The table below lists gap between filled and empty levels and distance to the site's neighbours for 12 point defects in crystals that contain tantalum. All values were calculated with PBEsol in the unnamed code.

| crystal | crystal structure | defect | gap between filled and empty levels (eV) | mean distance to neighbours (Å) |
|---|---|---|---|---|
| LaTaO4 | Cmc2_1 | 12.5% Se | 1.950 | 2.7116 |
| TaNbP2 | Imm2 | 20% Ti | 0.000 | 2.4955 |
| YTaO4 | P2/c | 12.5% Se | 2.912 | 2.4867 |
| LiTaO3 | R3c | Cu-doped, cell of 70 atoms | 1.717 | 2.4068 |
| TaNO | P2_1/c | 12.5% P | 1.225 | 2.3475 |
| ScTaPb2O6 | Amm2 | In-doped, cell of 40 atoms | 0.247 | 2.2481 |
| TaNbN2 | Cmc2_1 | Ti-doped, cell of 32 atoms | 0.000 | 2.2107 |
| Ta2O5 | Pmmn | 25% Y | 1.681 | 2.2086 |
| Mg2TaN3 | C2/m | Sn-doped, cell of 36 atoms | 0.000 | 2.1844 |
| Ba2TaAlO6 | Fm-3m | Cd-doped, cell of 40 atoms | 0.000 | 2.1093 |
| Li5TaO5 | C2/m | Nb-doped, cell of 66 atoms | 3.546 | 1.9852 |
| Y2TaNbO8 | C2 | N-doped, cell of 24 atoms | 0.485 | 1.9282 |

The distance to the site's neighbours of LaTaO4 with 12.5% Se is the largest here, 2.7116 Å. The distance to the site's neighbours of N-doped Y2TaNbO8 is the smallest, 1.9282 Å. Gap between filled and empty levels and distance to the site's neighbours don't seem to be related here in any clear way.